## Films with (0001) faces: surface energy and mean nearest-neighbour distance

Surface energy and mean nearest-neighbour distance were calculated for 12 films with (0001) faces with PET-MAD-S 1.6 in UPET 0.3.1 and are collected below.

| crystal | crystal structure | film | surface energy (J/m²) | mean nearest-neighbour distance (Å) |
|---|---|---|---|---|
| Lu(0001) | hcp | 10.7 Å | 1.24 | 3.3437 |
| GeSb2Te4(0001) | R-3m | 12.9 Å | 0.41 | 2.9832 |
| Te(0001) | P3_121 | 13.9 Å | 0.50 | 2.7609 |
| ZnPd3(0001) | P6_3/mmc | 4.5 Å | 1.42 | 2.6305 |
| Ga3Pt2(0001) | P-3m1 | 20.9 Å | 1.25 | 2.5441 |
| Ni3Sn(0001) | P6_3/mmc | 4.3 Å | 1.57 | 2.4684 |
| VSi2(0001) | P6_222 | 12.7 Å | 2.34 | 2.4589 |
| GaP(0001) | R-3m | 12.9 Å | 1.55 | 2.3346 |
| Mn3Ir(0001) | P6_3/mmc | 4.0 Å | 2.77 | 2.3298 |
| Ni3S2(0001) | R32 | 4.7 Å | 1.38 | 2.1772 |
| Fe2S3(0001) | R-3c | 6.9 Å | 1.48 | 2.1441 |
| SiO2(0001) | P3_221 | 10.9 Å | 2.54 | 1.5891 |

- Where the surface energy is higher, the mean nearest-neighbour distance is mostly smaller.
- Counterexample: surface energy of Ni3Sn(0001) is higher than that of Ni3S2(0001) (1.57 J/m², 1.38 J/m²), yet the mean nearest-neighbour distance of Ni3Sn(0001) is larger (2.4684 Å, 2.1772 Å).
- Mn3Ir(0001) has the highest surface energy in the table, 2.77 J/m². GeSb2Te4(0001) has the lowest, 0.41 J/m².